**Calculated ionisation energy and electron affinity for sheets that contain bismuth**

This table covers 11 sheets that contain bismuth. The columns give ionisation energy and electron affinity, calculated with HSE06 using VASP. Before these calculations, the structures had been relaxed with PBE+D3(BJ).

```
crystal                               form  ionisation energy (eV)  electron affinity (eV)
BiSb3Te5Se                    single layer                    5.23                    4.19
BiSbTe2Se                     single layer                    5.42                    4.23
Bi2Te3                parallel, Te over Bi                    5.27                    4.23
Bi3SbTe6                          2 layers                    5.13                    4.34
Bi2Sb2Te5Se                       2 layers                    5.05                    4.38
Bi2Te2Se                          2 layers                    5.32                    4.52
BiSbTeSe2                         2 layers                    5.73                    4.65
BiSbS3                        single layer                    6.66                    4.74
BiSbSe3                           2 layers                    5.73                    4.81
Bi4Te3S3                          2 layers                    5.33                    4.89
Bi2Se3       parallel, Se over a deeper Se                    5.88                    4.96
```

Of all entries, BiSbS3 has the highest ionisation energy (6.66 eV). Bi2Sb2Te5Se has the lowest (5.05 eV). Where the electron affinity is larger, the ionisation energy is usually higher too.

The tendency does not hold for Bi2Sb2Te5Se and BiSbTe2Se. Bi2Sb2Te5Se has a larger electron affinity (4.38 eV vs. 4.23 eV). Its ionisation energy is nonetheless lower (5.05 eV vs. 5.42 eV). Bi4Te3S3 likewise runs against the tendency when compared with BiSbTeSe2. The electron affinity of Bi4Te3S3 is 4.89 eV, which is larger than the 4.65 eV of BiSbTeSe2. Its ionisation energy, however, is 5.33 eV and thus lower than 5.73 eV. The mean ionisation energy is 5.31 eV among the 8 crystals that contain tellurium. It is 6.09 eV among the others.